Calculated shear modulus, transverse speed of sound, density and Poisson's ratio for a set of crystals that contain sulfur

Calculations with the unnamed plane-wave code at the HSE06 level supply the shear modulus, transverse speed of sound, density and Poisson's ratio of the 6 crystals that contain sulfur assembled in the table.

\begin{tabular}{lrrrrr}
\hline
crystal & structure & shear modulus (GPa) & transverse speed of sound (km/s) & density (g/cm³) & Poisson's ratio \\
\hline
CdCuAgSiS4 & I-4 & 24.3 & 2.4 & 4.377 & 0.3383 \\
GaCdCuS3 & Cm & 27.7 & 2.5 & 4.511 & 0.3196 \\
Cd3PbS4 & Pm-3m & 33.9 & 2.3 & 6.383 & 0.2921 \\
Al3CuP2S2 & P-4m2 & 42.1 & 3.8 & 2.866 & 0.2875 \\
Ga4Cu2P2Se3S & C2 & 38.5 & 2.8 & 4.856 & 0.2793 \\
Ga2CuPS2 & I-4m2 & 42.4 & 3.2 & 4.239 & 0.2780 \\
\hline
\end{tabular}

The data suggest that the density is generally lower in crystals whose transverse speed of sound is higher. One pair that goes against it is Ga4Cu2P2Se3S and CdCuAgSiS4. Although Ga4Cu2P2Se3S has the higher transverse speed of sound, 2.8 km/s compared with 2.4 km/s, its density of 4.856 g/cm³ is higher than the 4.377 g/cm³ of CdCuAgSiS4. A mean density of 5.090 g/cm³ is found for the 3 crystals that contain cadmium, whereas the others reach an average of 3.987 g/cm³. Al3CuP2S2 has the lowest density in the table, 2.866 g/cm³, whereas that of Cd3PbS4, 6.383 g/cm³, is the highest.